Computed values of change in volume per atom and distance to the site's neighbours for point defects in crystals that contain boron

The change in volume per atom and distance to the site's neighbours of 20 point defects in crystals that contain boron were obtained from PET-OMat-S calculations run in UPET, and the results are tabulated here.

| crystal | crystal structure | defect | change in volume (%) | mean distance to neighbours (Å) |
|---|---|---|---|---|
| CoNiB2 | C2/m | Mn-doped, cell of 24 atoms | 0.08 | 2.11 |
| Ru2B3 | P6_3/mmc | 4.17% Ga | 2.70 | 2.05 |
| Co2B | I4/mcm | 25% Pd | 10.17 | 2.55 |
| InBSb2 | P-4m2 | Ge-doped, cell of 32 atoms | -0.88 | 2.71 |
| B2SbAs | P-4m2 | Sn-doped, cell of 32 atoms | 1.63 | 2.29 |
| B | R-3m | 8.33% Be | 3.34 | 1.90 |
| InBP2 | R3m | Al-doped, cell of 28 atoms | -1.84 | 2.33 |
| NaPt3B | P6/mmm | Pd-doped, cell of 30 atoms | 0.01 | 2.20 |
| AlB2 | P6/mmm | Zn-doped, cell of 54 atoms | 0.30 | 2.42 |
| Li3BN2 | P4_2/mnm | Zn-doped, cell of 24 atoms | 6.73 | 1.78 |
| BAs | zinc blende | Zn-doped, cell of 32 atoms | 3.57 | 2.32 |
| NbW3B4 | Amm2 | C-doped, cell of 24 atoms | -0.37 | 1.80 |
| Mg3B2O6 | Pnnm | 25% Hg | 11.20 | 2.10 |
| InB2AsP2 | I-4m2 | Te-doped, cell of 30 atoms | 3.16 | 2.37 |
| GaBP2 | R3m | 25% Si, +1% biaxial strain in the (0001) plane | 1.83 | 2.28 |
| Re7B3 | P6_3mc | 3.57% W | 0.22 | 2.27 |
| Fe3CoB2 | Fmm2 | 8.33% Mn, +1.6% biaxial strain in the (010) plane | 0.22 | 2.48 |
| FeCoB2 | Pmn2_1 | 12.5% Al | 0.68 | 2.24 |
| B2TeS2 | I4_1md | Sb-doped, cell of 30 atoms | 3.39 | 2.32 |
| Al2B3Sb5 | Imm2 | 10% Te | 0.90 | 2.40 |

Sorting the crystals by change in volume per atom did not bring the distances to the site's neighbours into any clear order. A pair with nearly equal change in volume per atom was B with 8.33% Be, at 3.34 %, and Sb-doped B2TeS2, at 3.39 %. The distance to the site's neighbours was 1.90 Å for the first and 2.32 Å for the second.